The table below gives the surface energy and density of states near the Fermi level for 12 films that contain carbon. All values were obtained from r2SCAN calculations carried out in GPAW 26.7.0.

```
crystal         crystal structure    film  surface energy (J/m²)  DOS within 0.2 eV of the Fermi level (states/eV per atom)
ZrHfC2(110)                P4/mmm   7.0 Å                  1.825                                                       0.15
ZrTiCN(110)                P4/mmm   9.0 Å                  1.309                                                       0.26
Si3C(11-20)                  P3m1   8.5 Å                  0.857                                                       0.12
Si3Ge4C(11-20)               P3m1   5.6 Å                  0.737                                                       0.22
SiGe2C(11-20)                P3m1   5.3 Å                  1.011                                                       0.57
Y2C(10-11)                   R-3m   6.1 Å                  1.257                                                       1.23
Hf2TiC3(10-10)              P-3m1   8.3 Å                  4.133                                                       0.49
Si3Ge2C(11-20)               P3m1   5.5 Å                  0.892                                                       0.35
Mo2SiC(100)                Pmn2_1   6.0 Å                  2.577                                                       0.43
TiNbC2(11-20)                R-3m   9.3 Å                  3.572                                                       0.35
HfTiCN(110)                P4/mmm  11.0 Å                  1.620                                                       0.23
ZrHf2CN2(110)                I4mm   6.8 Å                  1.692                                                       0.22
```

The density of states near the Fermi level does not follow the surface energy in any clear way across the table. The highest density of states near the Fermi level in the table belongs to Y2C(10-11) (1.23 states/eV per atom) and the lowest density of states near the Fermi level to Si3C(11-20) (0.12 states/eV per atom).